The mean nearest-neighbour distance and surface energy given here for 8 films that contain zinc were obtained by calculation, with PET-OMAD-S as the method and UPET 0.3.1 as the code.

<table>
<tr><th>crystal</th><th>crystal structure</th><th>film</th><th>mean nearest-neighbour distance (Å)</th><th>surface energy (J/m²)</th></tr>
<tr><td>ZnSe(10-10)</td><td>wurtzite</td><td>13.8 Å</td><td>2.4013</td><td>0.35</td></tr>
<tr><td>Zn2CdSe3(11-20)</td><td>P3m1</td><td>4.0 Å</td><td>2.4014</td><td>0.29</td></tr>
<tr><td>Zn4HgTe2Se3(11-20)</td><td>R3m</td><td>6.2 Å</td><td>2.4787</td><td>0.26</td></tr>
<tr><td>ZnCdSe2(11-20)</td><td>R3m</td><td>4.1 Å</td><td>2.4204</td><td>0.28</td></tr>
<tr><td>ZnS(110)</td><td>zinc blende</td><td>7.6 Å</td><td>2.2653</td><td>0.50</td></tr>
<tr><td>Mg2ZnO3(010)</td><td>Immm</td><td>6.3 Å</td><td>2.1005</td><td>0.89</td></tr>
<tr><td>MgZnO2(010)</td><td>C2/m</td><td>4.5 Å</td><td>2.0349</td><td>2.01</td></tr>
<tr><td>ZnCd2Se3(100)</td><td>I-4m2</td><td>6.4 Å</td><td>2.5060</td><td>0.38</td></tr>
</table>

Comparing the columns shows that a smaller mean nearest-neighbour distance mostly accompanies a higher surface energy, even if the pattern has exceptions. The comparison between ZnCd2Se3(100) and Zn2CdSe3(11-20) departs from this pattern, since ZnCd2Se3(100) has the higher surface energy, 0.38 J/m² against 0.29 J/m², while its mean nearest-neighbour distance is larger, 2.5060 Å against 2.4014 Å. Among all entries, ZnCd2Se3(100) shows the largest mean nearest-neighbour distance and MgZnO2(010) the smallest mean nearest-neighbour distance, with values of 2.5060 Å and 2.0349 Å respectively.